Using Quantum ESPRESSO 7.5 with PBE, the density, volume per atom and maximum zone-centre phonon frequency without LO shift were calculated for 11 crystals of three elements, and the results are gathered in the table.

| crystal | structure | density (g/cm³) | volume per atom (Å³) | max. phonon at Γ, no LO shift (cm⁻¹) |
|---|---|---|---|---|
| GaAlN2 | Pmc2_1 | 4.619 | 11.210 | 698.68 |
| GaInO3 | R3c | 6.733 | 11.471 | 609.95 |
| SnPbO3 | Amm2 | 8.624 | 14.398 | 602.56 |
| LiBiO3 | R-3c | 7.067 | 12.402 | 586.82 |
| SrRuO3 | cubic perovskite | 6.301 | 12.474 | 560.56 |
| RbTlF4 | P4/mbm | 4.970 | 20.372 | 479.89 |
| Ru2SiGe | P2_1 | 9.015 | 13.946 | 413.37 |
| MgSnP2 | P3m1 | 3.315 | 25.669 | 373.04 |
| Mg3HgS4 | P3m1 | 3.472 | 24.019 | 369.80 |
| TiTaMo2 | P4/mmm | 10.676 | 16.359 | 272.12 |
| AgHgO | half-Heusler | 10.416 | 17.242 | 118.39 |

The volume per atom and the maximum zone-centre phonon frequency without LO shift tend to run counter to each other, with a larger volume per atom generally accompanied by a lower maximum zone-centre phonon frequency without LO shift. MgSnP2 does not fit this tendency: its volume per atom is larger than that of AgHgO (25.669 Å³ against 17.242 Å³), yet its maximum zone-centre phonon frequency without LO shift is higher (373.04 cm⁻¹ against 118.39 cm⁻¹). At one end of the range sits GaAlN2, with a maximum zone-centre phonon frequency without LO shift of 698.68 cm⁻¹. At the other end is AgHgO, with 118.39 cm⁻¹.

With PBE, volumes are usually a little too large, and the densities a little too low as a result.